**Calculated density of states near the Fermi level and maximum atomic spin moment of point defects in crystals that contain nitrogen**

The table below lists the density of states near the Fermi level and maximum atomic spin moment of 6 point defects in crystals that contain nitrogen, calculated with PBE in Quantum ESPRESSO.

```
crystal   crystal structure                               defect  DOS within 0.4 eV of the Fermi level (states/eV per atom)  max. spin moment of an atom (μB)
Fe3N                 P6_322            C-doped, cell of 24 atoms                                                      0.812                              2.00
NbCrN                P4/nmm  Cr-on-Nb antisite, cell of 24 atoms                                                      0.468                              1.80
Li3FeN2                Ibam           Cu-doped, cell of 24 atoms                                                      0.381                              0.93
ZrHfCrN3               P3m1         Cr vacancy, cell of 23 atoms                                                      0.279                              1.70
TaNbVN3                P3m1                              16.7% O                                                      0.275                              0.46
Sr3CrN3              P6_3/m           In-doped, cell of 28 atoms                                                      0.203                              0.04
```

There is a tendency for the maximum atomic spin moment to be larger where the density of states near the Fermi level is higher. For Cu-doped Li3FeN2 and the Cr vacancy in ZrHfCrN3, the tendency is reversed. Although Cu-doped Li3FeN2 has the higher density of states near the Fermi level (0.381 states/eV per atom against 0.279 states/eV per atom), its maximum atomic spin moment of 0.93 μB is smaller than that of the Cr vacancy in ZrHfCrN3, 1.70 μB. Among these crystals, the highest density of states near the Fermi level belongs to C-doped Fe3N, at 0.812 states/eV per atom, and the lowest to In-doped Sr3CrN3, at 0.203 states/eV per atom. A close match in density of states near the Fermi level does not mean a close match in maximum atomic spin moment: the Cr vacancy in ZrHfCrN3 and TaNbVN3 with 16.7% O have 0.279 states/eV per atom and 0.275 states/eV per atom, but 1.70 μB and 0.46 μB.